## Calculated density, mean nearest-neighbour distance and formation energy of crystals that contain gallium

We calculated the density, mean nearest-neighbour distance and formation energy for 12 crystals that contain gallium with SevenNet-0 in SevenNet, and the results are listed below. The mean atomic mass is worked out from the formula, not from the calculations.

```
crystal,structure,density (g/cm³),mean nearest-neighbour distance (Å),mean atomic mass (u),formation energy (eV/atom)
GaIn2Sb2As,P3m1,5.335,2.704,102.97,-0.154
Ga3InSb2As2,Cm,5.267,2.572,89.67,-0.210
GaIn5As2N4,P31m,6.184,2.219,70.81,0.122
GaWS4,C2/m,5.222,2.344,63.63,-0.496
Ga2FeCo,Pmc2_1,8.342,2.491,63.56,-0.166
Ga2AsP,F-43m,4.587,2.408,61.34,-0.388
NbV5Ga2,P-4m2,7.009,2.441,60.88,-0.168
Al5GaAs6,P3m1,3.845,2.479,54.51,-0.474
AlGa3As2N2,Cm,4.896,2.080,51.75,-0.164
Ca2TaGaO6,I4/m,5.960,2.079,42.68,-2.778
MgZnGa4N4F4,F-43m,4.769,1.976,35.76,-1.061
ZnAlGaO4,Imma,5.219,1.956,32.30,-2.227
```

The highest formation energy belongs to GaIn5As2N4 (0.122 eV/atom), and the lowest to Ca2TaGaO6 (-2.778 eV/atom). Crystals with a higher mean atomic mass mostly have a higher formation energy as well. GaWS4 and AlGa3As2N2 go against this. With 63.63 u, GaWS4 has the higher mean atomic mass (for AlGa3As2N2 it is 51.75 u), but the formation energy of GaWS4, -0.496 eV/atom, is lower than that of AlGa3As2N2, -0.164 eV/atom. One caution: these calculations can't show whether every crystal here can be made. Some are only known on paper.